Using the unnamed code and PBEsol, we calculated the change in volume per atom, substitution energy and distance to the site's neighbours for 13 point defects in crystals that contain nitrogen, and the table shows the results.

| crystal | crystal structure | defect | change in volume (%) | substitution energy (eV) | mean distance to neighbours (Å) |
|---|---|---|---|---|---|
| CuPN2 | I-42d | Se-doped, cell of 40 atoms | 4.60 | 4.1 | 2.21 |
| TaN | WC type | W-doped, −2.4% biaxial strain in the (0001) plane, cell of 36 atoms | -0.20 | 1.6 | 2.17 |
| Hf3CN2 | Immm | P-doped, cell of 30 atoms | 2.86 | 1.8 | 2.42 |
| Al3GaP2N2 | P3m1 | Zn-doped, cell of 32 atoms | -0.86 | 0.2 | 2.11 |
| AlGa7N8 | Cm | P-doped, cell of 48 atoms | 2.63 | 2.3 | 2.21 |
| AcN | wurtzite | Ge-doped, cell of 48 atoms | 1.70 | 2.6 | 2.95 |
| Mg2InSbN4 | Pmn2_1 | Ge-doped, cell of 32 atoms | -1.56 | 0.4 | 1.88 |
| Nb4CN2 | I-4m2 | P-doped, cell of 35 atoms | 2.61 | 3.0 | 2.36 |
| CaPdBN | P4/nmm | Sr-doped, cell of 64 atoms | 0.58 | 0.3 | 2.66 |
| ZrHf3Mo2N6 | R3 | Pb-doped, cell of 48 atoms | 1.43 | 5.7 | 2.54 |
| In4PN3 | P-43m | Si-doped, cell of 32 atoms | 0.68 | 2.3 | 2.45 |
| Ca2NCl | R-3m | Si-doped, cell of 28 atoms | 5.72 | 4.1 | 2.74 |
| ZrMoN2 | P-6m2 | C-doped, cell of 36 atoms | 0.20 | 0.9 | 2.26 |

Pb-doped ZrHf3Mo2N6 has the highest substitution energy in the table, at 5.7 eV, and Zn-doped Al3GaP2N2 the lowest, at 0.2 eV. Crystals with a higher substitution energy tend to have a larger change in volume per atom as well, though not in every case. The trend does not hold for Pb-doped ZrHf3Mo2N6 and P-doped Hf3CN2. With 5.7 eV against 1.8 eV, Pb-doped ZrHf3Mo2N6 is the one whose substitution energy is higher, but its change in volume per atom is smaller (1.43 % against 2.86 %). For these defects, which are neutral, the energies are given for atoms exchanged with the pure elements.